The table lists mean nearest-neighbour distance, bulk modulus and elastic constant C13 for 18 crystals that contain sulfur, calculated with PET-MAD-S 1.6 in UPET.

| crystal | structure | mean nearest-neighbour distance (Å) | bulk modulus (GPa) | C13 (GPa) |
|---|---|---|---|---|
| Ba3SeS2 | P-3m1 | 3.2347 | 43.11 | 29.55 |
| ZnHg2Te2S | P3m1 | 2.6448 | 45.00 | 33.43 |
| Cd6Se5S | P3m1 | 2.6245 | 50.18 | 36.48 |
| Pb2SeS | R-3m | 3.0231 | 51.74 | 41.97 |
| Mg5TeS4 | I-4m2 | 2.4955 | 52.88 | 45.61 |
| Cd2HgSeS2 | P3m1 | 2.5792 | 54.09 | 39.29 |
| BeAg2PbS4 | I-42m | 2.2835 | 59.10 | 49.02 |
| ZnHgS2 | P3m1 | 2.3923 | 62.74 | 44.81 |
| BeAg2GeS4 | I-4 | 2.2417 | 63.96 | 53.22 |
| MgZn2SeS2 | I-4m2 | 2.3870 | 64.89 | 53.43 |
| Mg2Zn3SeS4 | I-4m2 | 2.3885 | 64.93 | 53.77 |
| Be4CdSe2S3 | R3m | 2.1639 | 76.25 | 41.07 |
| K2ZrWS6 | P4/mmm | 2.5969 | 78.80 | 31.38 |
| ZnCu2SiS4 | I-4 | 2.2105 | 79.87 | 67.16 |
| AlInS3 | R3c | 2.4267 | 88.47 | 49.89 |
| BeS | wurtzite | 2.1083 | 95.86 | 37.00 |
| W3MoS12 | P4/mmm | 2.3249 | 115.80 | 54.08 |
| Ni2SO | P4/mmm | 2.1858 | 166.43 | 114.87 |

Mean nearest-neighbour distance and bulk modulus tend to move in opposite directions here. Crystals with a larger mean nearest-neighbour distance mostly show a lower bulk modulus. The tendency does not hold for K2ZrWS6 compared with BeAg2PbS4. With mean nearest-neighbour distance values of 2.5969 Å and 2.2835 Å, their bulk moduli are 78.80 GPa and 59.10 GPa, so the bulk modulus of K2ZrWS6 is higher. Likewise, AlInS3 has a larger mean nearest-neighbour distance than BeAg2GeS4 (2.4267 Å against 2.2417 Å) and yet a bulk modulus that is higher (88.47 GPa against 63.96 GPa). With almost equal mean nearest-neighbour distance values, 2.2105 Å for ZnCu2SiS4 and 2.1858 Å for Ni2SO, the two differ clearly in bulk modulus: 79.87 GPa against 166.43 GPa.